## Crystals that contain gallium: calculated bulk modulus and basal-plane lattice thermal conductivity at 300 K

The entries of the following table give the bulk modulus and basal-plane lattice thermal conductivity at 300 K of 9 crystals that contain gallium, as computed with PET-MAD-S 1.6+D3(BJ) in UPET.

| crystal | structure | bulk modulus (GPa) | basal-plane lattice thermal conductivity at 300 K (W/(m K)) |
|---|---|---|---|
| Ga3In2N5 | I-4m2 | 170.3 | 94 |
| GaAlP2 | P3m1 | 83.3 | 64 |
| GaP | wurtzite | 82.8 | 110 |
| AlGa4P5 | R3m | 81.7 | 64 |
| Ga6As5P | P3m1 | 68.6 | 33 |
| AlGa4As5 | R3m | 66.8 | 36 |
| AlGa2Sb3 | I-4m2 | 51.7 | 41 |
| Ga3In2Sb5 | I-4m2 | 46.9 | 14 |
| GaAsS4 | I-4 | 26.3 | 5 |

The basal-plane lattice thermal conductivity at 300 K ranges from 5 W/(m K) for GaAsS4 to 110 W/(m K) for GaP. The bulk modulus and the basal-plane lattice thermal conductivity at 300 K broadly rise together. Where the bulk modulus is higher, the basal-plane lattice thermal conductivity at 300 K is usually higher too. The trend does not hold for every pair. For Ga6As5P the bulk modulus is 68.6 GPa, higher than the 51.7 GPa of AlGa2Sb3, but the basal-plane lattice thermal conductivity at 300 K of Ga6As5P is 33 W/(m K), which is lower than the 41 W/(m K) found for AlGa2Sb3. Averaged over the 3 crystals that contain arsenic, the basal-plane lattice thermal conductivity at 300 K is 25 W/(m K), compared with 64 W/(m K) for the others. The bulk modulus is nearly identical for GaP and AlGa4P5, at 82.8 GPa and 81.7 GPa, but their basal-plane lattice thermal conductivity at 300 K differs markedly, being 110 W/(m K) and 64 W/(m K) respectively.